Here we look at 7 crystals of space group R3c. Their minimum direct gaps, as listed below, are results of calculations with MVS, performed in VASP 6.6.1. All structures had been relaxed beforehand, using r2SCAN. The mean atomic mass is included for comparison. It is fixed by the formula and is not a computed result.

```json
[
  {"crystal": "Ag3AsO4", "mean atomic mass (u)": 57.8, "minimum direct gap (eV)": 0.71},
  {"crystal": "Ag3PO4", "mean atomic mass (u)": 52.3, "minimum direct gap (eV)": 1.21},
  {"crystal": "ZnGeO3", "mean atomic mass (u)": 37.2, "minimum direct gap (eV)": 2.92},
  {"crystal": "AlBiO3", "mean atomic mass (u)": 56.8, "minimum direct gap (eV)": 3.50},
  {"crystal": "AlInO3", "mean atomic mass (u)": 38.0, "minimum direct gap (eV)": 3.55},
  {"crystal": "AlGaO3", "mean atomic mass (u)": 28.9, "minimum direct gap (eV)": 5.32},
  {"crystal": "ScAlO3", "mean atomic mass (u)": 24.0, "minimum direct gap (eV)": 5.54}
]
```

The table suggests an inverse connection between mean atomic mass and minimum direct gap. Crystals with a higher mean atomic mass usually show a smaller minimum direct gap. The trend does not hold for AlBiO3 and Ag3PO4. Although the mean atomic mass of AlBiO3 is higher (56.8 u compared with 52.3 u), its minimum direct gap of 3.50 eV is larger than the 1.21 eV of Ag3PO4. If we separate the 4 crystals that contain aluminium from the rest, we find an average minimum direct gap of 4.48 eV for this group and 1.61 eV for the remaining crystals.